We calculated the formation energy, lattice parameter a and density for 7 crystals of space group P3_221 and collected the results in the table below. The method was SevenNet-l3i5+D3(BJ), and the program was SevenNet. The mean atomic mass in the table was not a result of the calculations. It followed directly from the chemical formula.

| crystal | mean atomic mass (u) | formation energy (eV/atom) | a (Å) | density (g/cm³) |
|---|---|---|---|---|
| AlNO4 | 17.50 | −1.0537 | 4.530 | 2.8 |
| SiO2 | 20.03 | −2.8229 | 4.918 | 2.6 |
| GeO2 | 34.88 | −1.6521 | 5.005 | 4.2 |
| AlAsO4 | 27.65 | −1.9883 | 5.013 | 3.4 |
| AlBiO4 | 49.99 | −1.5027 | 5.027 | 5.7 |
| AlSbO4 | 35.46 | −1.9020 | 5.113 | 4.0 |
| SnO2 | 50.24 | −1.3734 | 5.203 | 5.1 |

Next we compared the mean atomic mass with the lattice parameter a. Crystals with a higher mean atomic mass mostly had a larger lattice parameter a as well, though not in every case. The trend breaks for GeO2 and AlAsO4. Although the mean atomic mass of GeO2 is higher (34.88 u, compared with 27.65 u for AlAsO4), the lattice parameter a of GeO2 is smaller (5.005 Å, compared with 5.013 Å).